# Calculated Young's modulus, transverse speed of sound and Poisson's ratio of crystals of space group Imm2

Listed below are the Young's modulus, transverse speed of sound and Poisson's ratio of 10 crystals of space group Imm2. All values are calculated, with MACE-MPA-0 as the method and MACE as the program.

\begin{tabular}{lrrr}
\hline
crystal & Young's modulus (GPa) & transverse speed of sound (km/s) & Poisson's ratio \\
\hline
W3MoC4 & 586 & 4.0 & 0.287 \\
Hf2Ti2NbC5 & 458 & 4.6 & 0.211 \\
Ti2VW3N6 & 417 & 3.8 & 0.307 \\
Zr2HfTiNbN5 & 294 & 3.7 & 0.317 \\
FeCoPt & 212 & 2.5 & 0.325 \\
Al3Ga2AsN4 & 170 & 3.8 & 0.297 \\
B3SbAsP & 166 & 3.6 & 0.322 \\
Al5As4P & 98 & 3.3 & 0.313 \\
Ga3Fe3N4Cl4 & 59 & 2.2 & 0.379 \\
MnCd4Te5 & 34 & 1.5 & 0.340 \\
\hline
\end{tabular}

The table shows a tendency for transverse speed of sound and Young's modulus to increase together, though not without exceptions. The comparison of B3SbAsP with FeCoPt runs against this tendency. Although the transverse speed of sound of B3SbAsP is higher, at 3.6 km/s compared with 2.5 km/s, its Young's modulus of 166 GPa is lower than the 212 GPa of FeCoPt. A distinction can be drawn between the 3 crystals that contain titanium, with a mean Young's modulus of 390 GPa, and the rest, with 189 GPa.